A worked example: volume per atom and extinction coefficient at 589 nm in crystals that contain selenium

Each row of the table is one of 12 crystals that contain selenium, and the columns give the volume per atom and extinction coefficient at 589 nm. These values were obtained by calculation with r2SCAN in VASP 6.6.1.

\begin{tabular}{lrrr}
\hline
crystal & structure & volume per atom (Å³) & extinction coefficient at 589 nm \\
\hline
MgAg2GeSe4 & I-4 & 25.8 & 1.03 \\
Ag4TeSe5 & I4/m & 21.9 & 3.10 \\
In4Cu4Se5S3 & Imm2 & 23.3 & 0.81 \\
AlGaAg2Se4 & I-4 & 24.7 & 0.18 \\
AlGaCu2Se4 & I-4 & 21.7 & 0.49 \\
Mg4Se3O & Pm-3m & 18.0 & 0.01 \\
Mg4SeO3 & Pm-3m & 12.5 & 0.00 \\
GeSe2 & Pbcn & 24.5 & 1.93 \\
Li2AlGaSe4 & I-4 & 23.2 & 0.00 \\
Ga2TeSeS & Cc & 27.5 & 0.00 \\
AlGaAu2Se4 & I-4 & 24.3 & 0.97 \\
Mg3ZnSe2S2 & Cmm2 & 23.5 & 0.00 \\
\hline
\end{tabular}

Going down a group for one element does not always move the extinction coefficient at 589 nm one way, as AlGaCu2Se4 0.49, AlGaAg2Se4 0.18, AlGaAu2Se4 0.97 shows. Plotting extinction coefficient at 589 nm against volume per atom for these crystals would give no clear trend.

Compare Ag4TeSe5 and AlGaCu2Se4. Their volume per atom is almost identical (21.9 Å³ and 21.7 Å³), while their extinction coefficient at 589 nm differs clearly (3.10 and 0.49). The 3 crystals that contain silver have a mean extinction coefficient at 589 nm of 1.44. For the others the mean is 0.47.

We cannot tell from these calculations whether all of the crystals can be made. Some of them exist only on paper.